The table lists surface energy and mean nearest-neighbour distance for 10 films with (100) faces that contain carbon. All values were calculated with PET-OMat-S in UPET.

| crystal | crystal structure | film | surface energy (J/m²) | mean nearest-neighbour distance (Å) |
|---|---|---|---|---|
| LuNi2B2C(100) | I4/mmm | 6.9 Å | 2.1 | 1.818 |
| Ti7C2N5(100) | C2/m | 9.4 Å | 1.9 | 2.032 |
| Si2C(100) | Imm2 | 6.4 Å | 1.6 | 1.916 |
| Sc3RuC4(100) | Immm | 4.9 Å | 1.6 | 1.849 |
| Si2GeSnC2(100) | Imm2 | 4.7 Å | 1.5 | 2.022 |
| Si3GeC2(100) | I-4m2 | 4.9 Å | 1.4 | 1.962 |
| Si5Ge2C(100) | I-4 | 10.5 Å | 1.4 | 2.132 |
| TaNbC2(100) | C2/m | 11.1 Å | 1.2 | 2.173 |
| Si2Ge2SnC(100) | Imm2 | 5.4 Å | 0.6 | 2.184 |
| Si7C(100) | C2/m | 3.7 Å | 0.5 | 2.188 |

Crystals with a larger mean nearest-neighbour distance mostly have a lower surface energy. The trend is not strict. Take Ti7C2N5(100) and Si3GeC2(100). Ti7C2N5(100) has the larger mean nearest-neighbour distance, 2.032 Å against 1.962 Å. But its surface energy is higher, 1.9 J/m² against 1.4 J/m². Si7C(100) has the largest mean nearest-neighbour distance in the table, at 2.188 Å. LuNi2B2C(100) has the smallest mean nearest-neighbour distance, at 1.818 Å.